**Formation energy, Fermi velocity and density of crystals of three elements**

The following table collects calculated formation energy, Fermi velocity and density for 8 crystals of three elements. We obtain them with PBEsol in VASP 6.6.1.

```
crystal              formation energy (eV/atom)  mean Fermi velocity (×10⁵ m/s)  density (g/cm³)
Ce2AsP (R-3m)                           -1.4033                           1.055             6.60
MgZrSb2 (R-3m)                          -0.4218                           5.536             5.96
ZnCuSe2 (R3m)                           -0.3590                           4.587             5.67
VNiP (half-Heusler)                     -0.3552                           1.823             6.00
CuBiS2 (P3m1)                           -0.1293                           3.910             6.21
TlAgSe2 (P3m1)                          -0.1048                           2.616             6.85
FeCo2Pd (P-6m2)                          0.1244                           2.415             9.84
ZnCr2Ni (P4/mmm)                         0.3704                           2.196             7.80
```

The lowest density belongs to ZnCuSe2 (5.67 g/cm³), the highest density to FeCo2Pd (9.84 g/cm³). When we move to crystals whose formation energy is higher, the density mostly becomes higher too. Compare ZnCuSe2 with Ce2AsP: the formation energy is -0.3590 eV/atom for ZnCuSe2 and -1.4033 eV/atom for Ce2AsP, while the density is 5.67 g/cm³ and 6.60 g/cm³. So the crystal with the higher formation energy here has the lower density.